Volume per atom and effective hole mass of crystals of three elements from calculation

In the following table you will find 10 crystals of three elements together with their volume per atom and effective hole mass. All of these numbers were calculated with PBE in CP2K.

\begin{tabular}{lrrr}
\hline
crystal & structure & volume per atom (Å³) & hole mass (mₑ) \\
\hline
ZnGa2Te4 & I-4 & 31.84 & 0.2 \\
AlInAs2 & Pmn2\_1 & 26.56 & 0.1 \\
AlInAs2 & P-4m2 & 26.49 & 0.1 \\
Na3IO & Pm-3m & 21.56 & 1.3 \\
TiFeTe & half-Heusler & 17.20 & 1.2 \\
Al2PN & Pmc2\_1 & 15.00 & 0.5 \\
SrCa2F6 & P-3m1 & 14.97 & 2.6 \\
Cd2As2O7 & C2/m & 14.50 & 1.7 \\
Nb2PbO6 & R3 & 14.33 & 2.1 \\
MgCN2 & R-3m & 11.42 & 1.3 \\
\hline
\end{tabular}

On the whole, the effective hole mass is smaller where the volume per atom is larger, though not in every case. SrCa2F6 and MgCN2 go against this: with 14.97 Å³ against 11.42 Å³, SrCa2F6 has the larger volume per atom, while its effective hole mass (2.6 mₑ) is larger than that of MgCN2 (1.3 mₑ).